# Computed volume per atom and density of states at the Fermi level for crystals that contain iridium

Listed here are volume per atom and density of states at the Fermi level for 6 crystals that contain iridium. The values were obtained from calculations with LDA in Quantum ESPRESSO 7.5. The mean atomic mass is not a calculated result. It follows directly from the chemical formula.

| crystal | structure | mean atomic mass (u) | volume per atom (Å³) | DOS at the Fermi level (states/eV per atom) |
|---|---|---|---|---|
| IrTe2 | CdI2 type | 149.14 | 23.5 | 0.596 |
| IrSe2 | CdI2 type | 116.72 | 18.9 | 0.575 |
| IrS2 | CdI2 type | 85.45 | 16.2 | 0.450 |
| IrW | P4/nmm | 188.03 | 14.7 | 0.631 |
| Pd3Ir | P-6m2 | 127.87 | 14.1 | 1.775 |
| NiIrSi | half-Heusler | 93.00 | 13.5 | 0.717 |

In general, the density of states at the Fermi level is lower where the volume per atom is larger. An exception is seen for IrTe2 and IrS2: IrTe2 has the larger volume per atom of the two (23.5 Å³ against 16.2 Å³), yet its density of states at the Fermi level is higher (0.596 states/eV per atom against 0.450 states/eV per atom). The volume per atom increases steadily down the group in the series IrS2 16.2 Å³, IrSe2 18.9 Å³, IrTe2 23.5 Å³, in which only one element is varied. Volumes from LDA are usually slightly smaller than measured ones, so the densities are slightly too high.